## Effective hole mass and minimum direct gap for a set of crystals of two elements

The table lists 12 crystals of two elements with their effective hole mass and minimum direct gap. We calculate all values with LDA (VWN) in FLEUR. The crystal structures come from an earlier relaxation with PBEsol.

```
crystal             hole mass (mₑ)  minimum direct gap (eV)
SnO2 (I4_1/amd)               3.47                     1.80
CdF2 (fluorite)               2.74                     3.26
SrO (rock salt)               0.81                     3.23
BeS (wurtzite)                0.57                     5.00
SiC (zinc blende)             0.50                     4.51
SrS (rock salt)               0.49                     2.70
MgTe (wurtzite)               0.43                     2.27
ZnO (zinc blende)             0.36                     0.64
SrTe (rock salt)              0.32                     2.31
Mg3P2 (P-3m1)                 0.29                     1.68
Li3Bi (Fm-3m)                 0.22                     1.12
ZnSe (zinc blende)            0.20                     1.11
```

Crystals with a larger effective hole mass mostly have a larger minimum direct gap as well. An exception is SnO2 against SiC. Its effective hole mass is larger (3.47 mₑ against 0.50 mₑ), yet its minimum direct gap is smaller (1.80 eV against 4.51 eV). ZnSe shows the smallest effective hole mass, 0.20 mₑ. SnO2 shows the largest, 3.47 mₑ.